## Elemental crystals, with calculated density of states near the Fermi level, density, Fermi velocity and volume per atom

The table below lists density of states near the Fermi level, density, Fermi velocity and volume per atom for 10 elemental crystals, calculated with AM05 in Quantum ESPRESSO.

```json
[
  {"crystal": "Al (hcp)", "DOS within 0.2 eV of the Fermi level (states/eV per atom)": 0.4, "density (g/cm³)": 2.763, "mean Fermi velocity (×10⁵ m/s)": 15.056, "volume per atom (Å³)": 16.2},
  {"crystal": "Al (fcc)", "DOS within 0.2 eV of the Fermi level (states/eV per atom)": 0.4, "density (g/cm³)": 2.786, "mean Fermi velocity (×10⁵ m/s)": 14.958, "volume per atom (Å³)": 16.1},
  {"crystal": "Y (fcc)", "DOS within 0.2 eV of the Fermi level (states/eV per atom)": 1.5, "density (g/cm³)": 4.731, "mean Fermi velocity (×10⁵ m/s)": 3.570, "volume per atom (Å³)": 31.2},
  {"crystal": "Se (Pm-3m)", "DOS within 0.2 eV of the Fermi level (states/eV per atom)": 0.5, "density (g/cm³)": 6.107, "mean Fermi velocity (×10⁵ m/s)": 15.813, "volume per atom (Å³)": 21.5},
  {"crystal": "Sn (I4/mmm)", "DOS within 0.2 eV of the Fermi level (states/eV per atom)": 0.5, "density (g/cm³)": 7.539, "mean Fermi velocity (×10⁵ m/s)": 15.104, "volume per atom (Å³)": 26.1},
  {"crystal": "Ni (I4/mmm)", "DOS within 0.2 eV of the Fermi level (states/eV per atom)": 1.4, "density (g/cm³)": 9.356, "mean Fermi velocity (×10⁵ m/s)": 3.105, "volume per atom (Å³)": 10.4},
  {"crystal": "Ni (bcc)", "DOS within 0.2 eV of the Fermi level (states/eV per atom)": 1.7, "density (g/cm³)": 9.380, "mean Fermi velocity (×10⁵ m/s)": 2.524, "volume per atom (Å³)": 10.4},
  {"crystal": "Mo (fcc)", "DOS within 0.2 eV of the Fermi level (states/eV per atom)": 1.2, "density (g/cm³)": 10.259, "mean Fermi velocity (×10⁵ m/s)": 5.628, "volume per atom (Å³)": 15.5},
  {"crystal": "Pt (bcc)", "DOS within 0.2 eV of the Fermi level (states/eV per atom)": 0.9, "density (g/cm³)": 21.461, "mean Fermi velocity (×10⁵ m/s)": 6.867, "volume per atom (Å³)": 15.1},
  {"crystal": "Pt (fcc)", "DOS within 0.2 eV of the Fermi level (states/eV per atom)": 1.8, "density (g/cm³)": 21.698, "mean Fermi velocity (×10⁵ m/s)": 4.369, "volume per atom (Å³)": 14.9}
]
```

The Fermi velocity ranges from 2.524 ×10⁵ m/s for Ni (bcc) to 15.813 ×10⁵ m/s for Se. A higher Fermi velocity mostly goes together with a lower density of states near the Fermi level in this table. Se and Al (hcp) do not follow the tendency. The Fermi velocity is 15.813 ×10⁵ m/s for Se and 15.056 ×10⁵ m/s for Al (hcp), so higher for Se, while the density of states near the Fermi level of Se (0.5 states/eV per atom) is higher than that of Al (hcp) (0.4 states/eV per atom). The tendency is broken by Sn and Al (fcc) as well. The Fermi velocity is higher for Sn (15.104 ×10⁵ m/s) than for Al (fcc) (14.958 ×10⁵ m/s), while the density of states near the Fermi level of Sn (0.5 states/eV per atom) is higher than the density of states near the Fermi level of Al (fcc) (0.4 states/eV per atom).